The table lists band gap and effective electron mass for 8 crystals of space group P-6m2, calculated with PBEsol in FLEUR. The crystal structures were relaxed beforehand with PBE. The mean atomic mass is not a calculated result but follows from the formula.

| crystal | band gap (eV) | electron mass (mₑ) | mean atomic mass (u) |
|---|---|---|---|
| LuGaIn2O6 | 1.266 | 0.2 | 57.03 |
| YBe2N2Cl | 1.002 | 1.0 | 28.40 |
| La2Se2S | 1.220 | 0.9 | 93.56 |
| Li6AsP | 0.593 | 0.3 | 18.44 |
| LuBe2N2Cl | 0.860 | 0.9 | 42.74 |
| LaBe2N2Cl | 1.361 | 0.7 | 36.73 |
| Tl3I2Br | 1.896 | 0.3 | 157.81 |
| ScGaIn2O6 | 1.624 | 0.2 | 44.03 |

Where the band gap is larger, the mean atomic mass is mostly higher as well. One exception is LaBe2N2Cl compared with La2Se2S: its band gap is larger (1.361 eV against 1.220 eV), but its mean atomic mass is lower (36.73 u against 93.56 u).